The volume per atom and band gap shown here for 13 crystals of space group C2/m that contain oxygen come from PBE calculations run in GPAW 26.7.0.

```
crystal      volume per atom (Å³)  band gap (eV)
Y2Si2O7                      13.3           4.90
NaTi2BiO6                    15.7           2.79
HfTiO4                       13.2           2.71
TiZnO3                       11.7           1.98
Mn2P2O7                      11.9           1.87
MgZn2SnO4                    12.2           1.13
NaAuO2                       14.3           1.07
Na2LiCo3O6                    9.3           0.92
Sr2NiTeO6                    15.3           0.86
KCu7O4                       15.1           0.78
SnC3O8                       11.4           0.00
Sr6ZnRu2O12                  14.1           0.00
BaBiO3                       17.1           0.00
```

The 3 crystals that contain titanium have a mean band gap of 2.49 eV, the others one of 1.15 eV. Across the table, knowing the band gap of a crystal says little about its volume per atom.